The effective hole mass and effective electron mass of crystals of space group R3m

With PBE in SIESTA, the effective hole mass and effective electron mass were calculated for 10 crystals of space group R3m. The results are listed in the table. Relaxation of the structures was done beforehand, with PBEsol. No calculation gives the mean atomic mass. It is read from the formula.

| crystal | hole mass (mₑ) | electron mass (mₑ) | mean atomic mass (u) |
|---|---|---|---|
| CdSnSeS | 0.48 | 0.51 | 86 |
| SiC | 0.64 | 0.51 | 20 |
| ZnSiN2 | 0.58 | 0.23 | 30 |
| Zn3Al2O6 | 1.34 | 0.30 | 31 |
| Al4SbAs3 | 0.26 | 0.33 | 57 |
| Zn3Hg2SeS4 | 0.28 | 0.10 | 80 |
| Mg2ZnCd4Se7 | 0.35 | 0.11 | 80 |
| ZnBe3Se2S2 | 0.44 | 0.36 | 39 |
| Cd5Te4Se | 0.17 | 0.07 | 115 |
| Be3CdSe2S2 | 0.49 | 0.37 | 45 |

On the whole, the mean atomic mass is lower in crystals whose effective hole mass is larger. The trend is not without exceptions. CdSnSeS is an exception. Its effective hole mass is larger than that of Al4SbAs3 (0.48 mₑ against 0.26 mₑ). Yet its mean atomic mass, 86 u, is higher than that of Al4SbAs3, 57 u. At the top of the range in effective hole mass stands Zn3Al2O6, with 1.34 mₑ. At the bottom stands Cd5Te4Se, with 0.17 mₑ.